For 7 platinum vacancies, the density of states near the Fermi level and defect formation energy given below were obtained from PBEsol calculations performed with VASP.

| crystal | crystal structure | defect | DOS within 0.4 eV of the Fermi level (states/eV per atom) | defect formation energy (eV) |
|---|---|---|---|---|
| AuPt7 | Fm-3m | Pt vacancy (next to 12 Pt), cell of 31 atoms | 1.2 | 1.5 |
| Nb3Pt | Pm-3n | Pt vacancy, cell of 31 atoms | 1.1 | 3.2 |
| Fe6CoPt | R-3m | Pt vacancy, cell of 31 atoms | 0.8 | 2.4 |
| BaPtSi3 | I4mm | Pt vacancy, cell of 24 atoms | 0.3 | 3.5 |
| Mg2AgPt | P4/mmm | Pt vacancy, cell of 31 atoms | 0.3 | 1.8 |
| Al3NiCuPt | P4mm | Pt vacancy, cell of 23 atoms | 0.3 | 1.5 |
| PdPtIr2Si4 | Pm | Pt vacancy, cell of 31 atoms | 0.2 | 2.6 |

The highest density of states near the Fermi level in the table is that of the Pt vacancy in AuPt7, at 1.2 states/eV per atom, whereas the Pt vacancy in PdPtIr2Si4, at 0.2 states/eV per atom, has the lowest. In the present data, the density of states near the Fermi level gives no reliable indication of the defect formation energy.

The defects considered are in the neutral charge state. Their energies are given for atoms exchanged with the pure elements.